# Calculated work function and density of states near the Fermi level for films with (110) faces

For 8 films with (110) faces, the work function and density of states near the Fermi level were calculated with r2SCAN in VASP and are given in the table. Prior to these calculations, the structures had been relaxed with PBEsol.

```
crystal        crystal structure                     film  work function (eV)  DOS within 0.2 eV of the Fermi level (states/eV per atom)
AlFe3(110)                 Fm-3m                    8.0 Å                4.78                                                      0.736
Al2RhRu(110)                   –  10 Å, Al at the surface                4.76                                                      0.527
Al2CuRu(110)                Cmme                    8.6 Å                4.72                                                      0.477
TiAlCoRh(110)               P4mm                    4.2 Å                4.64                                                      0.698
AlCu2Ag2(110)               I4mm                    6.3 Å                4.58                                                      0.352
ScAl(110)              CsCl type                   11.8 Å                3.81                                                      0.523
CaLaCd2(110)             Heusler                    8.1 Å                3.27                                                      0.933
NbO(110)                   Pm-3m                    9.9 Å                3.07                                                      0.537
```

No systematic connection between the work function and the density of states near the Fermi level can be made out from the values listed.